This table holds calculated values of the Fermi velocity, density, mean nearest-neighbour distance and maximum zone-centre phonon frequency without LO shift for 7 crystals of space group P-3m1. All calculations used PBE and were run in the unnamed plane-wave code.

| crystal | mean Fermi velocity (×10⁵ m/s) | density (g/cm³) | mean nearest-neighbour distance (Å) | max. phonon at Γ, no LO shift (cm⁻¹) |
|---|---|---|---|---|
| ZnNiSn2 | 8.438 | 7.600 | 2.5998 | 214 |
| AuPdSn2 | 8.966 | 10.187 | 2.7984 | 167 |
| TaNbN2 | 4.418 | 11.486 | 2.2340 | 530 |
| Ru2W | 3.674 | 14.336 | 2.6163 | 208 |
| AuRhSn2 | 7.795 | 10.477 | 2.7369 | 194 |
| NiPtSn2 | 8.041 | 10.615 | 2.6540 | 226 |
| HfTaN2 | 4.787 | 13.963 | 2.2582 | 479 |

At the top of the range in mean nearest-neighbour distance sits AuPdSn2 with 2.7984 Å, and at the bottom TaNbN2 with 2.2340 Å. In most cases, the crystal with the higher maximum zone-centre phonon frequency without LO shift has the smaller mean nearest-neighbour distance. Compare NiPtSn2 and ZnNiSn2: NiPtSn2 has a higher maximum zone-centre phonon frequency without LO shift, 226 cm⁻¹ against 214 cm⁻¹, and still its mean nearest-neighbour distance of 2.6540 Å is larger than the 2.5998 Å of ZnNiSn2.